### Density and band gap across crystals that contain aluminium

Using VASP and sX-LDA, the density and band gap were calculated for 6 crystals that contain aluminium, as listed in the table below. Keep in mind that the mean atomic mass comes straight from the formula, not from the calculations.

<table>
<tr><th>crystal</th><th>structure</th><th>density (g/cm³)</th><th>band gap (eV)</th><th>mean atomic mass (u)</th></tr>
<tr><td>AlSb</td><td>NiAs type</td><td>5.554</td><td>0.00</td><td>74</td></tr>
<tr><td>Al2GaSbAs2</td><td>P3m1</td><td>4.579</td><td>0.62</td><td>66</td></tr>
<tr><td>Al2TeSe</td><td>P3m1</td><td>4.025</td><td>1.24</td><td>65</td></tr>
<tr><td>Al2SbAs</td><td>P-6m2</td><td>5.282</td><td>0.00</td><td>63</td></tr>
<tr><td>AlAs</td><td>NiAs type</td><td>4.902</td><td>0.00</td><td>51</td></tr>
<tr><td>AlS</td><td>P6_3/mmc</td><td>2.329</td><td>1.87</td><td>30</td></tr>
</table>

A larger band gap tends to come with a lower density in this table. Splitting the table helps here: 3 crystals contain antimony, with a mean band gap of 0.21 eV, against 1.04 eV for the others.